The maximum shift of a host atom, outward shift of the neighbours and gap between filled and empty levels shown here were calculated for 15 point defects in crystals that contain tungsten with tblite at the GFN1-xTB level.

<table>
<tr><th>crystal</th><th>crystal structure</th><th>defect</th><th>max. shift of a host atom (Å)</th><th>mean outward shift of neighbours (Å)</th><th>gap between filled and empty levels (eV)</th></tr>
<tr><td>WMo3Se8</td><td>Pmm2</td><td>Se vacancy (site 3 of 4), cell of 23 atoms</td><td>0.38</td><td>-0.309</td><td>0.095</td></tr>
<tr><td>WMoSe4</td><td>P-3m1</td><td>Se-on-Mo antisite, cell of 36 atoms</td><td>0.28</td><td>0.039</td><td>0.000</td></tr>
<tr><td>W4Se7S</td><td>P3m1</td><td>S-on-W antisite (site 2 of 4), cell of 36 atoms</td><td>0.23</td><td>0.038</td><td>0.028</td></tr>
<tr><td>W2MoSe2S4</td><td>Cm</td><td>Se vacancy (next to 1 Mo and 2 W), cell of 26 atoms</td><td>0.18</td><td>-0.093</td><td>0.933</td></tr>
<tr><td>W2Se3S</td><td>P-3m1</td><td>Se vacancy (site 3 of 3), cell of 35 atoms</td><td>0.17</td><td>-0.128</td><td>0.256</td></tr>
<tr><td>WMoSeS3</td><td>P3m1</td><td>S vacancy (site 4 of 6), cell of 35 atoms</td><td>0.16</td><td>-0.136</td><td>0.466</td></tr>
<tr><td>W5Se4S6</td><td>Cm</td><td>S vacancy (site 5 of 6), cell of 29 atoms</td><td>0.14</td><td>-0.069</td><td>0.823</td></tr>
<tr><td>W3MoSe3S5</td><td>Cm</td><td>S vacancy (site 3 of 5), cell of 23 atoms</td><td>0.10</td><td>-0.059</td><td>0.188</td></tr>
<tr><td>W4Se5S3</td><td>Pm</td><td>S-on-W antisite (site 2 of 4), cell of 24 atoms</td><td>0.10</td><td>0.001</td><td>0.151</td></tr>
<tr><td>WSe2</td><td>P6_3/mmc</td><td>Se vacancy, −4.5% biaxial strain in the (0001) plane, cell of 23 atoms</td><td>0.09</td><td>-0.059</td><td>0.245</td></tr>
<tr><td>WMoS4</td><td>–</td><td>S-on-Mo antisite, sheet, cell of 36 atoms</td><td>0.09</td><td>-0.002</td><td>0.519</td></tr>
<tr><td>W3MoSe6S2</td><td>P3m1</td><td>S-on-Se antisite (site 3 of 6), cell of 36 atoms</td><td>0.04</td><td>-0.033</td><td>0.969</td></tr>
<tr><td>W2Mo2SeS7</td><td>Pm</td><td>W-on-Mo antisite (next to 5 S and 1 Se), cell of 24 atoms</td><td>0.03</td><td>-0.028</td><td>1.264</td></tr>
<tr><td>WSeS</td><td>P-6m2</td><td>Se-on-S antisite, cell of 24 atoms</td><td>0.02</td><td>0.018</td><td>1.408</td></tr>
<tr><td>W2SeS3</td><td>Pmn2_1</td><td>S-on-Se antisite, cell of 24 atoms</td><td>0.02</td><td>-0.016</td><td>1.638</td></tr>
</table>

The 12 crystals that contain sulfur have a mean maximum shift of a host atom of 0.11 Å, the others one of 0.25 Å. In general, the maximum shift of a host atom decreases as the gap between filled and empty levels increases, though not in every case. The trend does not always hold. The Se vacancy in W2MoSe2S4 has a larger gap between filled and empty levels than the Se vacancy in WSe2 (0.933 eV against 0.245 eV), yet its maximum shift of a host atom is larger: 0.18 Å compared with 0.09 Å. The tendency likewise fails for the Se vacancy in W2Se3S and the S-on-W antisite in W4Se5S3. With 0.256 eV against 0.151 eV, the Se vacancy in W2Se3S has the larger gap between filled and empty levels, while its maximum shift of a host atom (0.17 Å) is larger than that of the S-on-W antisite in W4Se5S3 (0.10 Å).